Crystals of the Cu3Au type that contain indium: elastic constant C11 and lattice parameter a

We calculated elastic constant C11 and lattice parameter a for 7 crystals of the Cu3Au type that contain indium with PET-MAD-S 1.6, using UPET. The table gives the results.

| crystal | C11 (GPa) | a (Å) |
|---|---|---|
| InCu3 | 147.7 | 3.81 |
| InPt3 | 241.4 | 4.02 |
| InAg3 | 88.2 | 4.19 |
| ZrIn3 | 71.4 | 4.47 |
| YIn3 | 81.3 | 4.61 |
| NaIn3 | 48.1 | 4.65 |
| BaIn3 | 50.9 | 4.99 |

Crystals with a larger lattice parameter a mostly have a lower elastic constant C11. Against this tendency, InPt3 has a larger lattice parameter a than InCu3 (4.02 Å against 3.81 Å) and still a higher elastic constant C11 (241.4 GPa against 147.7 GPa). InPt3 has the highest elastic constant C11 in the table, 241.4 GPa. The lowest elastic constant C11, 48.1 GPa, belongs to NaIn3.